Calculated work function, surface energy and mean nearest-neighbour distance of films with (111) faces

For 17 films with (111) faces, the work function, surface energy and mean nearest-neighbour distance were obtained from PBEsol calculations in the unnamed code and are collected in the following table.

| crystal | crystal structure | film | work function (eV) | surface energy (J/m²) | mean nearest-neighbour distance (Å) |
|---|---|---|---|---|---|
| Sc6In2O(111) | Fm-3m | 15.4 Å | 3.9 | 1.39 | 2.40 |
| VIr3(111) | Cu3Au type | 4.4 Å | 5.1 | 2.77 | 2.49 |
| MnBe3(111) | Cu3Au type | 11.2 Å | 5.3 | 2.78 | 2.21 |
| GdPt3(111) | Cu3Au type | 11.8 Å | 4.3 | 1.76 | 2.84 |
| FeNi3(111) | Cu3Au type | 8.1 Å | 5.2 | 2.38 | 2.41 |
| TaCo3(111) | Cu3Au type | 10.4 Å | 5.0 | 3.11 | 2.49 |
| CoSi2(111) | fluorite | 9.2 Å | 5.2 | 1.77 | 2.29 |
| TmMg3(111) | Cu3Au type | 5.4 Å | 3.6 | 0.74 | 3.21 |
| NiSi2(111) | fluorite | 9.3 Å | 4.5 | 1.22 | 2.31 |
| CeAl3(111) | Cu3Au type | 19.9 Å | 3.4 | 1.31 | 2.96 |
| Ag(111) | fcc | 16.4 Å | 4.5 | 1.00 | 2.86 |
| Mg2Sc6O(111) | Fm-3m | 10.4 Å | 3.9 | 1.27 | 2.41 |
| TiGa3(111) | Cu3Au type | 6.8 Å | 4.5 | 0.80 | 2.72 |
| Sn(111) | fcc | 5.6 Å | 4.1 | 0.32 | 3.19 |
| TiPt3(111) | Cu3Au type | 6.8 Å | 5.3 | 2.12 | 2.69 |
| CoPt3(111) | Cu3Au type | 8.8 Å | 5.5 | 1.94 | 2.65 |
| IrSn2(111) | fluorite | 3.7 Å | 4.3 | 0.89 | 2.72 |

On the whole, crystals with a higher surface energy are found to have a larger work function. An exception is found for Sc6In2O(111) and TiGa3(111). The surface energy of Sc6In2O(111) is higher (1.39 J/m² against 0.80 J/m²), yet its work function is smaller (3.9 eV against 4.5 eV). An additional counterexample is provided by TaCo3(111) relative to CoPt3(111). The higher surface energy is found for TaCo3(111) (3.11 J/m², as opposed to 1.94 J/m²), while the work function of TaCo3(111), at 5.0 eV, is smaller than that of CoPt3(111) at 5.5 eV. When the crystals are grouped, the 3 that contain cobalt show a mean work function of 5.2 eV, while the remainder show 4.4 eV. For GdPt3(111) and CoSi2(111), the surface energy is practically identical, at 1.76 J/m² and 1.77 J/m², whereas the work function differs markedly, at 4.3 eV and 5.2 eV.